# Minimum direct gap, mean nearest-neighbour distance and electron affinity of films that contain antimony

Below are the minimum direct gap, mean nearest-neighbour distance and electron affinity of 8 films that contain antimony. None of these numbers are measured. They come from PBEsol calculations done in GPAW.

```
crystal           crystal structure    film  minimum direct gap (eV)  mean nearest-neighbour distance (Å)  electron affinity (eV)
GaSb(10-10)                wurtzite   3.7 Å                      1.6                                2.617                    3.77
TaGe2Sb(11-20)                  R3m   3.7 Å                      0.6                                2.509                    4.41
Al2SbAs(11-20)                 P3m1  12.5 Å                      1.1                                2.499                    4.01
AlGa2SbAs2(010)                Imm2   8.3 Å                      1.0                                2.486                    4.10
Ga3In2SbAs4(010)                 Cm   4.2 Å                      1.6                                2.476                    3.70
Al3SbAs2(100)                  Imm2   4.1 Å                      1.8                                2.444                    3.77
AlInSbP(11-20)                 P3m1   4.2 Å                      1.8                                2.433                    3.76
AlB2Sb2As(11-20)               P3m1   7.6 Å                      0.7                                2.197                    4.51
```

In most cases, a crystal whose minimum direct gap is larger has an electron affinity that is smaller. An example that does not fit is Al3SbAs2(100) against Ga3In2SbAs4(010): 1.8 eV against 1.6 eV in minimum direct gap, but 3.77 eV against 3.70 eV in electron affinity, so the electron affinity of Al3SbAs2(100) is larger.